## Calculated mean nearest-neighbour distances for crystals of three elements

Calculated values of mean nearest-neighbour distances for 14 crystals of three elements follow. Method: PET-OMAD-S, program: UPET 0.3.1. Mean atomic mass comes from the formula, not from the calculations.

\begin{tabular}{lrr}
\hline
crystal & mean atomic mass (u) & mean nearest-neighbour distance (Å) \\
\hline
CaSO4 (Cmcm) & 23 & 1.630 \\
In2GeS4 (I-4m2) & 62 & 2.538 \\
Cs3I2Br (C2/m) & 122 & 3.762 \\
Si3GeC4 (P3m1) & 26 & 1.896 \\
Ge2SnC (P-6m2) & 69 & 2.151 \\
TiVB2 (Amm2) & 30 & 2.031 \\
Sc2InC (P6\_3/mmc) & 54 & 2.504 \\
AlInAs2 (Cm) & 73 & 2.498 \\
Si6GeSn (R3m) & 45 & 2.400 \\
TiWSn4 (Fdd2) & 118 & 2.807 \\
MgAlSi (P4/nmm) & 26 & 2.642 \\
AlBN2 (Pca2\_1) & 16 & 1.660 \\
NaHF2 (I4/mcm) & 15 & 1.472 \\
Nb3WO8 (C2/m) & 49 & 1.994 \\
\hline
\end{tabular}

The mean nearest-neighbour distance is largest for Cs3I2Br at 3.762 Å and smallest for NaHF2 at 1.472 Å. The mean atomic mass and the mean nearest-neighbour distance tend to increase together across the table. The trend breaks for Ge2SnC and MgAlSi. Although the mean atomic mass of Ge2SnC is higher, at 69 u against 26 u, its mean nearest-neighbour distance of 2.151 Å is smaller than the 2.642 Å of MgAlSi.